The following table holds calculated values of the bulk modulus and Poisson's ratio for 15 crystals of two elements. The calculations were done with LDA in CP2K 2026.2.

\begin{tabular}{lrrr}
\hline
crystal & structure & bulk modulus (GPa) & Poisson's ratio \\
\hline
Cs2Te & antifluorite & 13.8 & 0.382 \\
ZnAg & WC type & 122.3 & 0.360 \\
Sn3P4 & P6\_3/m & 44.5 & 0.351 \\
CaCl2 & Pnnm & 32.6 & 0.344 \\
MgO & wurtzite & 121.2 & 0.328 \\
InP & zinc blende & 70.8 & 0.294 \\
PbS & rock salt & 66.2 & 0.266 \\
SbAs3 & Pm & 55.5 & 0.260 \\
SnS & Pnma & 42.6 & 0.244 \\
Ca2Si & antifluorite & 41.7 & 0.239 \\
Ca2Sn & antifluorite & 35.1 & 0.236 \\
Ca2Ge & antifluorite & 39.8 & 0.234 \\
CaGe2 & R-3m & 57.1 & 0.229 \\
Si3Ge & R-3m & 91.2 & 0.218 \\
BN & P-6m2 & 139.9 & 0.218 \\
\hline
\end{tabular}

The bulk modulus is highest for BN (139.9 GPa) and lowest for Cs2Te (13.8 GPa). No clear tendency is found when the bulk modulus is compared with the Poisson's ratio in this set. When one element is exchanged for heavier members of the same group, as in Ca2Si 41.7 GPa, Ca2Ge 39.8 GPa, Ca2Sn 35.1 GPa, the bulk modulus falls at each step.